For this report I calculated the mean nearest-neighbour distance, density and formation energy of 9 crystals that contain gold with vdW-DF-C09, using SIESTA 5.4.2, and the results are collected in the table. The mean atomic mass in the table is not a result of my calculations. It follows directly from the formula of each crystal.

```
crystal     structure  mean atomic mass (u)  mean nearest-neighbour distance (Å)  density (g/cm³)  formation energy (eV/atom)
Au2S3            Fdd2                 98.02                                 2.39             8.13                       0.009
AuBiS2           Amm2                117.52                                 2.65             9.01                      -0.180
LaAuGe         P6_3mc                136.17                                 2.80             9.77                      -0.877
LaAuSn         P6_3mc                151.53                                 2.94             9.89                      -0.859
In2CuAg4Au       Pmm2                115.20                                 2.86            10.90                      -0.041
Au2O3            Fdd2                 88.39                                 2.01            11.24                      -0.143
Ag9Au5           P3m1                139.69                                 2.88            13.61                      -0.023
InAu2Pd        P4/mmm                153.79                                 2.88            14.70                      -0.274
In3Au8Bi        P-6m2                177.43                                 2.82            14.97                      -0.022
```

I found the largest mean nearest-neighbour distance for LaAuSn, at 2.94 Å, while the smallest belongs to Au2O3, at 2.01 Å. In general I found that a larger mean nearest-neighbour distance goes together with a higher mean atomic mass, but not in every case. For Ag9Au5 and In3Au8Bi, the relation is reversed. The mean nearest-neighbour distance of Ag9Au5 is larger (2.88 Å against 2.82 Å), but its mean atomic mass is lower (139.69 u against 177.43 u). In2CuAg4Au and InAu2Pd have nearly the same mean nearest-neighbour distance (2.86 Å and 2.88 Å), but their mean atomic masses are clearly different, at 115.20 u and 153.79 u.